We calculated band gaps for 9 crystals of space group Imm2. The runs used vdW-DF in SIESTA 5.4.2. Results are in the table. The crystal structures were relaxed beforehand with r2SCAN. Unlike the other columns, mean atomic mass is not a calculated value. It is set by the formula.

```
crystal	band gap (eV)	mean atomic mass (u)
LaScAl2O6	3.693	33.38
Zn3TeSeS	1.378	72.46
AlGa4As4P	1.099	63.65
Sc3AlInN5	0.911	34.67
Sn2SeS3	0.798	68.76
AlIn4As4P	0.236	81.69
SrLaBi	0.000	145.17
TaNbAsP	0.000	94.94
SrCaSn2Se6	0.000	83.89
```

Grouped by whether they contain aluminium: mean band gap is 1.485 eV for the 4 that do and 0.435 eV for those that do not. Sorting by mean atomic mass roughly reverses the order by band gap. A higher mean atomic mass mostly means a smaller band gap. Zn3TeSeS and Sc3AlInN5 do not fit. With 72.46 u against 34.67 u, Zn3TeSeS has the higher mean atomic mass. Its band gap, 1.378 eV, is nonetheless larger than that of Sc3AlInN5, 0.911 eV.